Using the unnamed code with r2SCAN, the electronic permittivity and elastic constant C33 were calculated for 7 crystals that contain germanium. The table below shows what came out.

```
crystal    structure  electronic relative permittivity  C33 (GPa)
GeO2          P3_121                               2.9        111
MgGeO3           R-3                               3.4        314
ZrGeO4        I4_1/a                               4.5        321
Mg2SiGeO6         R3                               3.2        341
HfGeO4        I4_1/a                               4.3        342
ThGeO4      I4_1/amd                               3.7        348
Si7GeC8         P3m1                               6.7        561
```

The elastic constant C33 spans a range from 111 GPa for GeO2 up to 561 GPa for Si7GeC8. These are the lowest and highest values in the table. As a rule, crystals with a higher electronic permittivity also have a higher elastic constant C33, though the rule does not hold in every case. We can see an exception when we compare ZrGeO4 with ThGeO4. ZrGeO4 has the higher electronic permittivity (4.5 against 3.7), and yet its elastic constant C33 of 321 GPa is lower than the 348 GPa of ThGeO4.